Each row of the table is one of 18 films with (110) faces that contain chlorine. The columns hold minimum direct gap, ionisation energy, electron affinity and surface energy. These were obtained from calculations with PBE in Quantum ESPRESSO.

| crystal | crystal structure | film | minimum direct gap (eV) | ionisation energy (eV) | electron affinity (eV) | surface energy (J/m²) |
|---|---|---|---|---|---|---|
| Cs3K2Cl5(110) | P4/mmm | 11.5 Å | 4.207 | 5.357 | 1.15 | 0.13 |
| CsRbClF(110) | P4mm | 6.3 Å | 4.641 | 5.811 | 1.18 | 0.08 |
| CsCl(110) | rock salt | 17.5 Å | 4.187 | 5.463 | 1.28 | 0.18 |
| BaSrCl2F2(110) | Imma | 8.6 Å | 5.095 | 6.475 | 1.38 | 0.36 |
| Cs2LiCl3(110) | Cmcm | 4.2 Å | 4.488 | 5.892 | 1.40 | 0.12 |
| BaCl2(110) | fluorite | 7.7 Å | 4.525 | 5.947 | 1.42 | 0.26 |
| K2NaCl3(110) | I4/mmm | 9.3 Å | 4.813 | 6.248 | 1.43 | 0.10 |
| Rb2BrCl(110) | P4/mmm | 14.5 Å | 3.870 | 5.372 | 1.50 | 0.15 |
| KCl(110) | rock salt | 6.8 Å | 4.061 | 5.637 | 1.58 | 0.26 |
| K6BrCl5(110) | P2/m | 3.9 Å | 3.723 | 5.531 | 1.81 | 0.26 |
| Na2ClF(110) | P4/mmm | 5.3 Å | 5.101 | 6.925 | 1.82 | 0.08 |
| NaCl(110) | rock salt | 16.1 Å | 4.323 | 6.279 | 1.96 | 0.32 |
| CsTlICl(110) | P4mm | 3.5 Å | 2.892 | 4.946 | 2.06 | 0.09 |
| Pb2ClOF(110) | Cmme | 10.6 Å | 2.718 | 5.621 | 2.92 | 0.33 |
| CuCl(110) | zinc blende | 5.7 Å | 1.754 | 5.381 | 3.84 | -0.08 |
| CsKSnCl6(110) | F-43m | 3.7 Å | 2.909 | 7.068 | 4.18 | 0.09 |
| AgCl(110) | rock salt | 11.9 Å | 1.084 | 5.742 | 4.66 | 0.26 |
| Cs2PbCl6(110) | Fm-3m | 7.6 Å | 1.632 | 7.286 | 5.65 | 0.07 |

Of all crystals in the table, Na2ClF(110) has the largest minimum direct gap, with 5.101 eV. AgCl(110) has the smallest, with 1.084 eV. The data show an inverse tendency. A larger minimum direct gap generally comes with a smaller electron affinity. The tendency does not hold for every pair. For Na2ClF(110), the minimum direct gap is larger than for CsCl(110) (5.101 eV and 4.187 eV), but the electron affinity is larger (1.82 eV and 1.28 eV).